This table collects calculated values of volume per atom, formation energy and maximum atomic spin moment for 10 crystals of space group P4/nmm. The calculations used r2SCAN as implemented in VASP 6.6.1.

```
crystal     volume per atom (Å³)  formation energy (eV/atom)  max. spin moment of an atom (μB)
SrMnSbF                     22.2                     -2.0712                             4.096
Mn2Sb                       18.5                     -0.1442                             3.957
AlFe2Co4Ge                  11.4                     -0.3438                             3.022
Fe2Sb                       16.3                      0.0409                             2.853
CaMnSbF                     20.1                     -1.9934                             4.026
AlInFe2Co4                  12.2                     -0.1900                             3.005
AlGaFe2Co4                  11.3                     -0.3489                             2.914
CaFeSbF                     18.7                     -1.7795                             2.954
BaMnSbF                     24.7                     -2.1027                             4.155
Gd2BiN                      24.2                     -1.4499                             6.802
```

On the whole, the crystals with the larger volume per atom are also those with the larger maximum atomic spin moment. Fe2Sb and AlFe2Co4Ge form an exception. The volume per atom of Fe2Sb (16.3 Å³) is larger than that of AlFe2Co4Ge (11.4 Å³). Even so, the maximum atomic spin moment of Fe2Sb (2.853 μB) is smaller than that of AlFe2Co4Ge (3.022 μB).